# Calculated volume per atom and density of crystals of space group Pm-3m

Here we have calculated the volume per atom and density for 10 crystals of space group Pm-3m, using PBE as the method and the unnamed code as the program, and collected the results in a table. The mean atomic mass is listed only for comparison, since it can be found from the formula without any calculation. Keep in mind that PBE tends to overestimate volumes a little, which makes the densities come out slightly too low.

| crystal | volume per atom (Å³) | mean atomic mass (u) | density (g/cm³) |
|---|---|---|---|
| KSi4I3 | 30.88 | 67 | 3.58 |
| Ge2F3 | 17.09 | 40 | 3.93 |
| Ti4Se | 20.10 | 54 | 4.47 |
| ScSb3S | 31.79 | 88 | 4.62 |
| InP | 25.29 | 73 | 4.79 |
| ZrH4 | 6.38 | 19 | 4.96 |
| YSb3As4 | 26.22 | 94 | 5.97 |
| Zn2Ag3 | 22.94 | 91 | 6.58 |
| Pd4Os | 21.31 | 123 | 9.60 |
| Hf4Cl | 21.62 | 150 | 11.51 |

- Of all the crystals listed, Hf4Cl has the highest density (11.51 g/cm³) and KSi4I3 the lowest (3.58 g/cm³).
- The mean atomic mass and the density generally go up together here: where the mean atomic mass is higher, the density is usually higher too.
- We should not expect the rule to hold for every pair. For KSi4I3 and ZrH4, the mean atomic mass values are 67 u and 19 u, so KSi4I3 has the higher one, but the density values are 3.58 g/cm³ and 4.96 g/cm³, and the density of KSi4I3 is lower.
- The heavier atoms of KSi4I3 would, on their own, make it denser than ZrH4. They are, however, spread over more space, 30.88 Å³ per atom compared with 6.38 Å³, and since density is mean atomic mass over volume per atom, this is why KSi4I3 ends up the less dense crystal.